## Table of formation energy and volume per atom for crystals that contain silicon

The table below lists formation energy and volume per atom for 9 crystals that contain silicon, calculated with PBEsol in VASP. The mean atomic mass column comes from the formulas, not from the calculations.

| crystal | formation energy (eV/atom) | mean atomic mass (u) | volume per atom (Å³) |
|---|---|---|---|
| Pd3Si2 (P-6m2) | -0.43 | 75.09 | 15.16 |
| ZrSi2N4 (Pm) | -1.14 | 29.06 | 12.12 |
| HfSi5Ge3C3 (Pm) | 0.20 | 47.74 | 15.17 |
| HfTiV2Si4 (Pm) | -0.61 | 55.07 | 14.26 |
| Mg7CdSi4 (P-43m) | -0.12 | 32.91 | 21.03 |
| CoRuSi (Pm) | -0.46 | 62.70 | 11.71 |
| Co2Pt5RuSi8 (Cm) | -0.73 | 88.69 | 13.81 |
| SiGeSnSe6 (P2) | -0.09 | 77.03 | 35.32 |
| MnGa2Si (Heusler) | 0.34 | 55.62 | 15.23 |

SiGeSnSe6 has the largest volume per atom here, at 35.32 Å³, and CoRuSi the smallest, at 11.71 Å³. Broadly, a larger volume per atom comes with a higher formation energy in this table, although the pattern is not strict. Compare Mg7CdSi4 and HfSi5Ge3C3: volume per atom 21.03 Å³ and 15.17 Å³, formation energy -0.12 eV/atom and 0.20 eV/atom. Here the crystal with the larger volume per atom has the lower formation energy, against the trend.